# Crystals of space group Cm: mean nearest-neighbour distances

We calculate the mean nearest-neighbour distances of 8 crystals of space group Cm with SevenNet-l3i5, running SevenNet, and collect the results in this table. The mean atomic mass column needs only the formula of each crystal, not a calculation.

| crystal | mean nearest-neighbour distance (Å) | mean atomic mass (u) |
|---|---|---|
| MgCoO2 | 1.989 | 28.8 |
| Y2VGaO7 | 1.872 | 37.3 |
| Si3Sn6Pb | 2.620 | 100.4 |
| TaAlO4 | 1.824 | 45.3 |
| Cd4Te3Se | 2.788 | 113.9 |
| WMo3N2 | 2.092 | 83.3 |
| W6MoN7 | 2.174 | 92.6 |
| Al5CuPt | 2.593 | 56.2 |

In most cases, a crystal whose mean nearest-neighbour distance is larger also has a higher mean atomic mass. MgCoO2 breaks the pattern relative to TaAlO4. Its mean nearest-neighbour distance is larger (1.989 Å against 1.824 Å), while its mean atomic mass is lower (28.8 u against 45.3 u). Si3Sn6Pb and Al5CuPt have nearly the same mean nearest-neighbour distance (2.620 Å and 2.593 Å) but clearly different mean atomic masses (100.4 u and 56.2 u). TaAlO4 shows the smallest mean nearest-neighbour distance (1.824 Å), while Cd4Te3Se shows the largest (2.788 Å).